For 6 crystals that contain calcium, I give the density and maximum atomic spin moment below. These are calculated values, obtained with LDA as implemented in SIESTA. Mean atomic masses come from the chemical formulas and are not part of the computed results.

```
crystal	mean atomic mass (u)	density (g/cm³)	max. spin moment of an atom (μB)
Ca3FeN3 (P6_3/m)	31	3.5	1.630
CaMnO3 (Pnma)	29	4.8	2.579
CaFeO2 (P4/mmm)	32	4.9	2.317
Ca2VSbO6 (I4/m)	35	5.0	1.296
CaCoO2 (P4/mmm)	33	5.1	1.359
SrCaRu2O6 (Amm2)	43	6.4	0.000
```

As a rule, the mean atomic mass is lower where the maximum atomic spin moment is larger, with some exceptions. I note an exception in CaFeO2 and Ca3FeN3. The maximum atomic spin moment is 2.317 μB for CaFeO2 and 1.630 μB for Ca3FeN3, and the mean atomic mass is 32 u and 31 u, so the mean atomic mass of CaFeO2 is higher. I find the largest maximum atomic spin moment for CaMnO3 (2.579 μB) and the smallest for SrCaRu2O6 (0.000 μB).